# A table of band gap and formation energy for crystals of space group Fm-3m

For this exercise we take 10 crystals of space group Fm-3m and tabulate their band gap and formation energy, values that were calculated with PBE using VASP 6.6.1.

```json
[
  {"crystal": "Li6ZnCl8", "band gap (eV)": 4.4, "formation energy (eV/atom)": -1.70},
  {"crystal": "K3PBr6", "band gap (eV)": 2.5, "formation energy (eV/atom)": -1.17},
  {"crystal": "Ca2FeH6", "band gap (eV)": 1.4, "formation energy (eV/atom)": -0.54},
  {"crystal": "Li6NiCl8", "band gap (eV)": 1.3, "formation energy (eV/atom)": -1.60},
  {"crystal": "Mg2ZrTiO6", "band gap (eV)": 1.1, "formation energy (eV/atom)": -2.50},
  {"crystal": "Cs2AuPtF6", "band gap (eV)": 0.0, "formation energy (eV/atom)": -1.71},
  {"crystal": "La2MnCoO6", "band gap (eV)": 0.0, "formation energy (eV/atom)": -2.45},
  {"crystal": "KNa3", "band gap (eV)": 0.0, "formation energy (eV/atom)": 0.02},
  {"crystal": "Sr2CuWS6", "band gap (eV)": 0.0, "formation energy (eV/atom)": -0.82},
  {"crystal": "NaIn3", "band gap (eV)": 0.0, "formation energy (eV/atom)": -0.08}
]
```

No clear connection between the formation energy and the band gap can be read from these values.

It should be kept in mind that such calculations cannot tell us whether every one of these crystals can be made. Some are known only on paper.